Calculated shear modulus and longitudinal speed of sound of crystals that contain gallium

You'll find 12 crystals that contain gallium listed below together with their shear modulus and longitudinal speed of sound, each calculated with PET-OMAD-S using UPET.

| crystal | structure | shear modulus (GPa) | longitudinal speed of sound (km/s) |
|---|---|---|---|
| Li6GaCu | P-6m2 | 9.3 | 3.957 |
| GaInSe2 | R-3m | 20.8 | 3.532 |
| GaAg2BSeS3 | P1 | 22.5 | 4.394 |
| BaSrAlGa3 | P3m1 | 26.8 | 3.955 |
| AlGa3Sb4 | P-43m | 27.0 | 4.014 |
| Al2Ga2InAs5 | Imm2 | 32.7 | 4.726 |
| ZnGa4As4S | R3m | 36.5 | 4.728 |
| AlGa4As3P2 | Cm | 39.6 | 5.222 |
| Ga3AsP2 | Imm2 | 42.4 | 5.310 |
| VGaC2 | P6_3mc | 56.5 | 6.844 |
| Al5GaPN5 | P3m1 | 84.8 | 8.754 |
| Sc2GaN3 | P-3m1 | 104.3 | 8.084 |

Sc2GaN3 has the highest shear modulus in the table, at 104.3 GPa, and Li6GaCu the lowest, at 9.3 GPa. In most cases a higher shear modulus goes with a higher longitudinal speed of sound, although there are exceptions. There are exceptions, such as GaInSe2 compared with Li6GaCu. The shear modulus is higher for GaInSe2, at 20.8 GPa rather than 9.3 GPa, and yet the longitudinal speed of sound is lower, at 3.532 km/s rather than 3.957 km/s.